Young's modulus and longitudinal speed of sound for crystals of space group Pm

Calculated values of Young's modulus and longitudinal speed of sound for 10 crystals of space group Pm follow. Method: PET-OMAD-S. Program: UPET.

| crystal | Young's modulus (GPa) | longitudinal speed of sound (km/s) |
|---|---|---|
| TaNbW2C2N2 | 539.7 | 6.8 |
| Ta2VCN2 | 385.5 | 6.4 |
| ZrTa3Si4 | 233.4 | 5.4 |
| TiNbMo2Si8 | 219.4 | 7.1 |
| Sc4AlGa3N8 | 117.8 | 6.5 |
| Ta3NbSe6 | 116.4 | 4.0 |
| Al3GaSbAs2P | 86.5 | 5.2 |
| Ga3In2Sb3N8 | 80.5 | 4.7 |
| Ge2TeSe | 60.7 | 3.5 |
| GaInSeS | 49.6 | 3.2 |

As a rule, the longitudinal speed of sound is higher where the Young's modulus is higher. Against this, Ta2VCN2 has a higher Young's modulus than TiNbMo2Si8 (385.5 GPa against 219.4 GPa) but a lower longitudinal speed of sound (6.4 km/s against 7.1 km/s). Of these crystals, TiNbMo2Si8 has the highest longitudinal speed of sound, at 7.1 km/s, and GaInSeS the lowest longitudinal speed of sound, at 3.2 km/s. The 3 crystals that contain selenium have a mean longitudinal speed of sound of 3.6 km/s, the others one of 6.0 km/s. Sc4AlGa3N8 and Ta3NbSe6 are close in Young's modulus, at 117.8 GPa and 116.4 GPa, yet far apart in longitudinal speed of sound, at 6.5 km/s and 4.0 km/s.